Calculated mean nearest-neighbour distances for crystals that contain oxygen

Listed below are the mean nearest-neighbour distances of 10 crystals that contain oxygen, as calculated with PBEsol in VASP. No calculation is involved in the mean atomic mass. It is fixed by the formula.

\begin{tabular}{lrr}
\hline
crystal & mean nearest-neighbour distance (Å) & mean atomic mass (u) \\
\hline
K2Li8NbVO10 (P1) & 1.955 & 19.89 \\
CrP2O6 (P-31m) & 1.758 & 23.33 \\
Mg2VO3 (C2/m) & 2.071 & 24.59 \\
Na3Li2ReO6 (C2) & 2.016 & 30.42 \\
GeO2 (I4/mmm) & 1.722 & 34.88 \\
ZnNi3O4 (Pm-3m) & 2.076 & 38.18 \\
LaSc2BiO6 (Pmm2) & 2.070 & 53.38 \\
ZrHfO4 (P4/mmm) & 2.180 & 55.62 \\
LuO2 (P4/nmm) & 2.272 & 68.99 \\
MoPbO3 (cubic perovskite) & 2.152 & 70.23 \\
\hline
\end{tabular}

In most cases, the crystal with the larger mean nearest-neighbour distance also has the higher mean atomic mass. K2Li8NbVO10 and GeO2 go against this tendency. With a mean nearest-neighbour distance of 1.955 Å, K2Li8NbVO10 is above GeO2 (1.722 Å), while the mean atomic mass of K2Li8NbVO10, 19.89 u, is lower than that of GeO2, 34.88 u. The mean nearest-neighbour distance is largest for LuO2 (2.272 Å) and smallest for GeO2 (1.722 Å). Keep in mind that calculations like these don't show whether all of these crystals can actually be made. Some of them exist only on paper.